### Calculated density of states near the Fermi level and work function for films with (110) faces

I used CP2K with optB88-vdW to calculate the density of states near the Fermi level and work function of the 11 films with (110) faces in this table. I did not relax the structures with the method used for these numbers. They were relaxed with PBE first.

```json
[
  {"crystal": "Pt3Ir(110)", "crystal structure": "P4/mmm", "film": "4.0 Å", "DOS within 0.2 eV of the Fermi level (states/eV per atom)": 1.390, "work function (eV)": 6.0},
  {"crystal": "Ti3Mo4(110)", "crystal structure": "C2/m", "film": "12.7 Å", "DOS within 0.2 eV of the Fermi level (states/eV per atom)": 1.192, "work function (eV)": 4.5},
  {"crystal": "Hf2CuPt(110)", "crystal structure": "P4/mmm", "film": "7.0 Å", "DOS within 0.2 eV of the Fermi level (states/eV per atom)": 1.089, "work function (eV)": 4.3},
  {"crystal": "W4Mo(110)", "crystal structure": "C2/m", "film": "8.5 Å", "DOS within 0.2 eV of the Fermi level (states/eV per atom)": 0.780, "work function (eV)": 4.6},
  {"crystal": "MoSiGe(110)", "crystal structure": "I4mm", "film": "7.0 Å", "DOS within 0.2 eV of the Fermi level (states/eV per atom)": 0.712, "work function (eV)": 4.4},
  {"crystal": "ZrN(110)", "crystal structure": "rock salt", "film": "8.1 Å", "DOS within 0.2 eV of the Fermi level (states/eV per atom)": 0.553, "work function (eV)": 3.3},
  {"crystal": "ZrTiSi4(110)", "crystal structure": "F222", "film": "6.4 Å", "DOS within 0.2 eV of the Fermi level (states/eV per atom)": 0.527, "work function (eV)": 4.2},
  {"crystal": "LiGa2Ru(110)", "crystal structure": "Heusler", "film": "8.6 Å", "DOS within 0.2 eV of the Fermi level (states/eV per atom)": 0.389, "work function (eV)": 4.5},
  {"crystal": "Ti2CN(110)", "crystal structure": "P4/mmm", "film": "12.9 Å", "DOS within 0.2 eV of the Fermi level (states/eV per atom)": 0.325, "work function (eV)": 3.9},
  {"crystal": "TiTaC2(110)", "crystal structure": "P4/mmm", "film": "13.3 Å", "DOS within 0.2 eV of the Fermi level (states/eV per atom)": 0.314, "work function (eV)": 4.2},
  {"crystal": "LuPtBi(110)", "crystal structure": "half-Heusler", "film": "11.8 Å", "DOS within 0.2 eV of the Fermi level (states/eV per atom)": 0.199, "work function (eV)": 4.0}
]
```

I get the highest density of states near the Fermi level for Pt3Ir(110), at 1.390 states/eV per atom, and the lowest density of states near the Fermi level for LuPtBi(110), at 0.199 states/eV per atom. On the whole, the density of states near the Fermi level is higher where the work function is larger. An exception is TiTaC2(110): its work function is larger than that of ZrN(110) (4.2 eV against 3.3 eV), yet its density of states near the Fermi level is lower (0.314 states/eV per atom against 0.553 states/eV per atom). I see the same break in the pattern for LiGa2Ru(110) compared with Hf2CuPt(110). LiGa2Ru(110) has a larger work function, 4.5 eV to 4.3 eV, while its density of states near the Fermi level (0.389 states/eV per atom) is lower than that of Hf2CuPt(110) (1.089 states/eV per atom).